## Degree of spin polarisation near the Fermi level and net spin moment per atom for a set of crystals that contain ruthenium

For 6 crystals that contain ruthenium I calculated the degree of spin polarisation near the Fermi level and net spin moment per atom with LDA, running the calculations in SIESTA 5.4.2. The table lists the results. The geometries were relaxed with r2SCAN in a separate step before I ran these calculations. Unlike the other columns, the mean atomic mass needs no calculation beyond the formula.

| crystal | degree of spin polarisation (%) | mean atomic mass (u) | net moment per atom (μB) |
|---|---|---|---|
| CoRu7 (P-6m2) | 0 | 95.8 | 0.12 |
| Sr2CaRuO6 (I4/m) | 60 | 41.2 | 0.18 |
| FeRuBi2O6 (C2/m) | 36 | 67.1 | 0.45 |
| Co3NiRu (R3m) | 37 | 67.3 | 0.98 |
| CoRuMo2 (P3m1) | 8 | 88.0 | 0.17 |
| Co6NiRu (Pmm2) | 16 | 64.2 | 1.17 |

The mean atomic mass and the degree of spin polarisation near the Fermi level tend to run against each other: where the mean atomic mass is higher, the degree of spin polarisation near the Fermi level is mostly lower. Co3NiRu has a higher mean atomic mass than Co6NiRu (67.3 u against 64.2 u), yet its degree of spin polarisation near the Fermi level is higher (37 % against 16 %). I find the highest degree of spin polarisation near the Fermi level for Sr2CaRuO6 (60 %) and the lowest degree of spin polarisation near the Fermi level for CoRu7 (0 %).